We consider 8 films that contain tantalum. Their work function and density of states near the Fermi level were calculated at the r2SCAN level with VASP and are listed in the table. Prior to these calculations, the structures were relaxed with PBE.

```
crystal,crystal structure,film,work function (eV),DOS within 0.2 eV of the Fermi level (states/eV per atom)
TiTaAl4(010),Amm2,7.9 Å,4.376,0.5
Hf2TaNbC4(010),C2/m,4.8 Å,3.791,0.5
TaNb2C3(001),I4/mmm,13.5 Å,3.506,0.3
Ta2Ni(101),I4/mcm,7.7 Å,4.354,1.1
Ta3B2(100),–,"9 Å, Ta at the surface",4.174,0.5
TiTaRe2(110),Heusler,4.5 Å,4.631,1.2
TaNb3(110),Fm-3m,4.7 Å,4.506,1.3
TaNbRu2(110),P4/mmm,4.3 Å,4.402,1.1
```

A higher density of states near the Fermi level is mostly accompanied by a larger work function in this set, though not in every case. Ta2Ni(101) runs against this trend. Its density of states near the Fermi level is higher than that of TiTaAl4(010) (1.1 states/eV per atom against 0.5 states/eV per atom), yet its work function is smaller (4.354 eV against 4.376 eV). The values of the density of states near the Fermi level span a range between TaNb2C3(001), at 0.3 states/eV per atom, and TaNb3(110), at 1.3 states/eV per atom.